The values in the following table, the density and volume per atom of 14 crystals of space group P3m1, were obtained from AM05 calculations in VASP. Only the mean atomic mass is not a calculated result. It is obtained from the formula.

| crystal | density (g/cm³) | mean atomic mass (u) | volume per atom (Å³) |
|---|---|---|---|
| InAuS2 | 6.2 | 93.98 | 25.3 |
| NbAlCO | 5.0 | 36.97 | 12.4 |
| SiC | 3.2 | 20.05 | 10.3 |
| CoPd3Te2S2 | 8.3 | 87.19 | 17.5 |
| Ge3C | 5.5 | 57.48 | 17.3 |
| ScAlN2 | 3.4 | 24.99 | 12.3 |
| Zn3SnO4 | 5.9 | 47.36 | 13.3 |
| InAuTe2 | 7.1 | 141.75 | 33.2 |
| InAuSe2 | 7.0 | 117.43 | 28.0 |
| In2AsP | 5.2 | 83.88 | 26.9 |
| SrAl2GaAs | 4.1 | 57.25 | 23.0 |
| Ti3Ta2Nb3C4 | 8.6 | 69.36 | 13.3 |
| GeC | 5.8 | 42.32 | 12.1 |
| ZrSi2Ge2C | 5.2 | 50.78 | 16.2 |

Of the crystals in the table, InAuTe2 has the largest volume per atom, at 33.2 Å³, while SiC has the smallest, at 10.3 Å³. On the whole, the mean atomic mass is higher where the volume per atom is larger, although the rule is not strict. SrAl2GaAs and Ti3Ta2Nb3C4 provide a counterexample. The volume per atom of SrAl2GaAs is larger (23.0 Å³ against 13.3 Å³), but the mean atomic mass of SrAl2GaAs is lower (57.25 u against 69.36 u). The 4 crystals that contain indium have a mean volume per atom of 28.4 Å³, against 14.8 Å³ for the others.